# Crystals of three elements: calculated volume per atom and formation energy

Using GPAW 26.7.0 at the PBEsol level, we have calculated the volume per atom and formation energy of 11 crystals of three elements. The results are collected in the table below.

```json
[
  {"crystal": "Na6CS", "structure": "Pmmm", "volume per atom (Å³)": 26.27, "formation energy (eV/atom)": 0.1486},
  {"crystal": "CuInS2", "structure": "Ama2", "volume per atom (Å³)": 20.81, "formation energy (eV/atom)": -0.4903},
  {"crystal": "YAgSi", "structure": "P-62m", "volume per atom (Å³)": 19.27, "formation energy (eV/atom)": -0.6888},
  {"crystal": "LiBeSb", "structure": "P6_3mc", "volume per atom (Å³)": 16.56, "formation energy (eV/atom)": -0.2783},
  {"crystal": "Mn3Ir3Sn2", "structure": "P4mm", "volume per atom (Å³)": 14.73, "formation energy (eV/atom)": 0.0486},
  {"crystal": "B3SbP2", "structure": "Imm2", "volume per atom (Å³)": 13.34, "formation energy (eV/atom)": -0.1102},
  {"crystal": "PbTiO3", "structure": "cubic perovskite", "volume per atom (Å³)": 12.09, "formation energy (eV/atom)": -2.3457},
  {"crystal": "MnAlNi2", "structure": "Heusler", "volume per atom (Å³)": 11.70, "formation energy (eV/atom)": -0.3657},
  {"crystal": "Fe3Co2Cu7", "structure": "P-4m2", "volume per atom (Å³)": 11.31, "formation energy (eV/atom)": 0.1694},
  {"crystal": "Ta2CN", "structure": "I4_1/amd", "volume per atom (Å³)": 10.76, "formation energy (eV/atom)": -0.8882},
  {"crystal": "Si4GeC5", "structure": "P3m1", "volume per atom (Å³)": 10.72, "formation energy (eV/atom)": -0.1124}
]
```

Na6CS shows the largest volume per atom of the set (26.27 Å³). At the other end lies Si4GeC5, with 10.72 Å³. For the crystals listed, knowledge of the formation energy gives little indication of the volume per atom.